Point defects in crystals that contain silver: distance to the site's neighbours and change in volume per atom

For 16 point defects in crystals that contain silver, we calculated the distance to the site's neighbours and change in volume per atom with PBEsol in VASP 6.6.1, and the results are gathered in the table below.

```
crystal     crystal structure                                              defect  mean distance to neighbours (Å)  change in volume (%)
Y2CoAgBi2                 R3m                          Hf-doped, cell of 24 atoms                             2.35                -0.828
AgI                  wurtzite                                            5.56% Zn                             2.83                 0.505
AlAgO2               P6_3/mmc      25% Hg, +1% biaxial strain in the (0001) plane                             2.28                 4.061
Ag2F                CdI2 type                                               25% C                             2.26                -0.049
AlAg                     P3m1                          Pb-doped, cell of 32 atoms                             2.96                 2.007
MgAg                     R-3m                                            6.25% Zn                             2.89                -1.169
BaAg5                  P6/mmm  6.67% Zn, −0.8% biaxial strain in the (0001) plane                             2.76                -1.181
AgAsPI                   Pmm2                           S-doped, cell of 32 atoms                             1.98                 2.422
Li2AlAg                 F-43m                          Pb-doped, cell of 32 atoms                             2.82                 2.510
AgAu                  WC type                                            12.5% Cd                             2.89                 0.818
Li4InAgSn2               R-3m                          Pb-doped, cell of 32 atoms                             2.93                 2.937
Cu3Ag3Au2                P4mm                          Pt-doped, cell of 32 atoms                             2.70                -0.557
InAg5                    Pmm2                          Sn-doped, cell of 24 atoms                             3.00                 0.607
Ag3SBr                     R3                          Te-doped, cell of 35 atoms                             2.74                 1.677
InCuAgPt                 Pmmm                                            12.5% Zn                             2.82                 0.300
AgAuPt2                  P2/m                                              25% Ga                             2.78                -0.926
```

Among these crystals, AlAgO2 with 25% Hg has the largest change in volume per atom, at 4.061 %, and BaAg5 with 6.67% Zn the smallest change in volume per atom, at -1.181 %. We find no clear connection between the change in volume per atom and the distance to the site's neighbours in these crystals. For the 3 crystals that contain aluminium, the mean change in volume per atom comes to 2.859 %. The remaining crystals average 0.350 %.